Table of maximum zone-centre phonon frequency without LO shift, minimum optical phonon frequency and volume per atom for crystals that contain sulfur

Listed below are the maximum zone-centre phonon frequency without LO shift, minimum optical phonon frequency and volume per atom of 16 crystals that contain sulfur, each computed at the rVV10 level with the unnamed code.

```
crystal	max. phonon at Γ, no LO shift (cm⁻¹)	min. optical phonon at Γ (cm⁻¹)	volume per atom (Å³)
MnPS3 (C2/m)	526	56.74	20.86
H4CSN2 (Pnma)	3431	-34.68	10.55
ReWTeS3 (P2_1/m)	384	18.92	20.57
MoS3 (P2_1/m)	511	69.50	24.28
ZrSnTe2S2 (P-6m2)	295	-97.75	27.05
Na2C2SN2O (Pm)	2170	48.71	16.81
In2SiS3 (P-1)	531	33.55	26.18
Y2S3 (P-3m1)	301	87.79	23.82
WMoS4 (P-6m2)	444	26.84	18.57
V3Se2S4 (P-3m1)	386	24.31	18.78
WSnTeS3 (P2_1/m)	370	16.84	24.29
HfS2 (Fd-3m)	324	45.56	23.24
VFeP2S6 (C2)	541	47.12	19.49
Mo3Se2S4 (P-3m1)	378	19.18	19.33
InS (P6_3/mmc)	277	23.68	27.07
ZrNbTe2S2 (P-6m2)	350	-50.32	24.31
```

A tendency was seen for the maximum zone-centre phonon frequency without LO shift to be lower in crystals with a larger volume per atom. Compared with Mo3Se2S4, In2SiS3 had a larger volume per atom (26.18 Å³ against 19.33 Å³) but a higher maximum zone-centre phonon frequency without LO shift (531 cm⁻¹ against 378 cm⁻¹), contrary to the trend.

MnPS3 and V3Se2S4 also ran counter to the tendency, in that MnPS3 had a larger volume per atom than V3Se2S4 (20.86 Å³ and 18.78 Å³, respectively) but a maximum zone-centre phonon frequency without LO shift that was higher (526 cm⁻¹ compared with 386 cm⁻¹). With 27.07 Å³, InS showed the largest volume per atom of all entries. At the other end, the volume per atom of H4CSN2 was 10.55 Å³. Negative values in the table denote imaginary phonon frequencies, which indicated that the structure was not stable in this form.